## Table of net spin moment per atom and work function, films that contain palladium

Below, 7 films that contain palladium with their net spin moment per atom and work function, each value calculated at the PW91 level in VASP 6.6.1. Before these calculations, all crystal structures were relaxed with PBEsol.

| crystal | crystal structure | film | net moment per atom (μB) | work function (eV) |
|---|---|---|---|---|
| Ni3PdPt(100) | – | 7 Å, Pt at the surface | 0.57 | 5.33 |
| Co2Pd(0001) | – | 12 Å, Pd at the surface | 1.14 | 5.05 |
| Ni3AuPd(100) | – | 7 Å, Au at the surface | 0.45 | 5.05 |
| NiPd(10-10) | R-3m | 6.1 Å | 0.54 | 4.98 |
| Ni3Pd2(100) | – | 7 Å, Pd at the surface | 0.57 | 4.96 |
| InNi3Pd(100) | – | 7 Å, In at the surface | 0.32 | 4.42 |
| LiMnPd2(110) | Heusler | 8.5 Å | 1.15 | 4.13 |

The largest net spin moment per atom in the table belongs to LiMnPd2(110) (1.15 μB), the smallest to InNi3Pd(100) (0.32 μB). I see no consistent connection between net spin moment per atom and work function in these data.